Calculations with PBEsol in the unnamed code gave the volume per atom and density shown here. The set covers 13 crystals of space group Pm-3m. The mean atomic mass was not computed in these runs. It is set by the composition.

```
crystal  volume per atom (Å³)  density (g/cm³)  mean atomic mass (u)
Pb                      32.20             10.7                 207.2
Ca3P2                   28.81              2.1                  36.4
Sr3BiN                  27.65              5.8                  97.2
Sr3SbN                  27.02              4.9                  79.7
Sr3AsN                  25.62              4.6                  70.4
Hg                      25.58             13.0                 200.6
Sc                      24.64              3.0                  45.0
Se                      21.74              6.0                  79.0
Ir                      16.42             19.5                 192.2
Ru                      15.27             11.0                 101.1
P                       14.21              3.6                  31.0
Cu                      13.13              8.0                  63.5
WC                      12.22             13.3                  97.9
```

The density is highest for Ir and lowest for Ca3P2. The two values are 19.5 g/cm³ and 2.1 g/cm³. In most cases, where the mean atomic mass is higher, the density is higher. Not all pairs follow the trend. Pb has a higher mean atomic mass than WC (207.2 u vs. 97.9 u). Its density is lower, though: 10.7 g/cm³ vs. 13.3 g/cm³. The volume per atom is 32.20 Å³ for Pb and 12.22 Å³ for WC. The extra room outweighs the heavier atoms. That is why Pb is the less dense crystal.